We calculated band gaps for 7 crystals of three elements. The method was mBJ+SOC. The program was VASP. The results are listed below. The crystal structures were relaxed with HSE06 before these calculations. The mean atomic mass follows directly from the formula of each crystal.

```
crystal         structure  mean atomic mass (u)  band gap (eV)
BeCN2               I-42d                  12.3          5.337
BeGeN2              I-42d                  27.4          4.695
LiTaO3   cubic perovskite                  47.2          3.581
NaTaO3   cubic perovskite                  50.4          3.619
KTaO3    cubic perovskite                  53.6          3.324
BePbN2              I-42d                  61.1          1.146
TaAgO3   cubic perovskite                  67.4          2.559
```

The band gap ranges from 1.146 eV for BePbN2 to 5.337 eV for BeCN2. The mean atomic masses mostly run against the band gaps. A crystal with a larger band gap usually has a lower mean atomic mass.

Compare NaTaO3 with LiTaO3. The band gap of NaTaO3, 3.619 eV, is larger than the 3.581 eV of LiTaO3. The mean atomic mass of NaTaO3, 50.4 u, is higher than the 47.2 u of LiTaO3. This goes against the tendency. In LiTaO3 3.581 eV, NaTaO3 3.619 eV, KTaO3 3.324 eV, one element goes down its group of the periodic table. The band gap rises and falls along the series.